Longitudinal speed of sound, Poisson's ratio and elastic constant C12 of crystals that contain sulfur

Using LAMMPS 22 Jul 2025 with Stillinger-Weber, the longitudinal speed of sound, Poisson's ratio and elastic constant C12 were calculated for 6 crystals that contain sulfur. The table shows the results.

<table>
<tr><th>crystal</th><th>longitudinal speed of sound (km/s)</th><th>Poisson's ratio</th><th>C12 (GPa)</th></tr>
<tr><td>Cd2SeS (I-42d)</td><td>4.448</td><td>0.2398</td><td>37</td></tr>
<tr><td>Cd5HgTe3S3 (P3m1)</td><td>3.727</td><td>0.2912</td><td>34</td></tr>
<tr><td>Cd6Hg2Te6SeS (R3m)</td><td>3.398</td><td>0.3035</td><td>32</td></tr>
<tr><td>Zn3TeS2 (I-4m2)</td><td>5.229</td><td>0.3542</td><td>62</td></tr>
<tr><td>Cd5HgSeS5 (P3m1)</td><td>4.472</td><td>0.2507</td><td>37</td></tr>
<tr><td>Zn5Se4S (I-4m2)</td><td>4.672</td><td>0.3135</td><td>45</td></tr>
</table>

Of all the crystals listed, Zn3TeS2 has the highest elastic constant C12 (62 GPa) and Cd6Hg2Te6SeS the lowest (32 GPa). A higher elastic constant C12 mostly goes with a higher longitudinal speed of sound in this table. The 3 crystals that contain mercury have a mean elastic constant C12 of 34 GPa. For the others, the mean is 48 GPa.